### Crystals with the rutile structure: lattice parameter a and elastic constant C44

I calculated the lattice parameter a and elastic constant C44 for 10 crystals with the rutile structure with r2SCAN, using VASP, and put the results in the table below.

```
crystal  a (Å)  C44 (GPa)
PbO2     4.993      50.62
NbO2     4.984      97.25
WO2      4.980     157.63
SnO2     4.766     100.89
MgF2     4.605      58.81
TiO2     4.602     127.35
VO2      4.545     131.36
RuO2     4.483     121.81
GeO2     4.414     161.33
SiO2     4.183     259.32
```

As a rule, a larger lattice parameter a goes along with a lower elastic constant C44 in this table, though it doesn't hold for every pair. It doesn't hold for WO2 and RuO2. With 4.980 Å against 4.483 Å, WO2 has the larger lattice parameter a of the two, yet its elastic constant C44 (157.63 GPa) is higher than that of RuO2 (121.81 GPa). The series SiO2 4.183 Å, GeO2 4.414 Å, SnO2 4.766 Å, PbO2 4.993 Å swaps one element for the next one down its group, and each swap raises the lattice parameter a. Compare PbO2 (lattice parameter a 4.993 Å, elastic constant C44 50.62 GPa) with WO2 (lattice parameter a 4.980 Å, elastic constant C44 157.63 GPa): close in the first, clearly apart in the second.